Crystals of space group P4/mmm: basal-plane product of resistivity and mean free path and elastic constant C11

The table below lists basal-plane product of resistivity and mean free path and elastic constant C11 for 8 crystals of space group P4/mmm, all calculated with PBEsol in Quantum ESPRESSO 7.5.

```
crystal  basal-plane product of resistivity and mean free path (×10⁻¹⁶ Ω m²)  C11 (GPa)
Al2PtRh                                                                7.638     216.92
NbZn                                                                   7.552     254.22
ZnPd                                                                  14.648     265.62
NbGaCo2                                                                7.757     323.83
NbCo2Rh                                                                9.403     421.01
ZrHfCN                                                                11.684     514.45
NbRhIr2                                                               10.439     533.41
HfNbCN                                                                 7.563     572.40
```

The basal-plane product of resistivity and mean free path gives little guide to the elastic constant C11 here.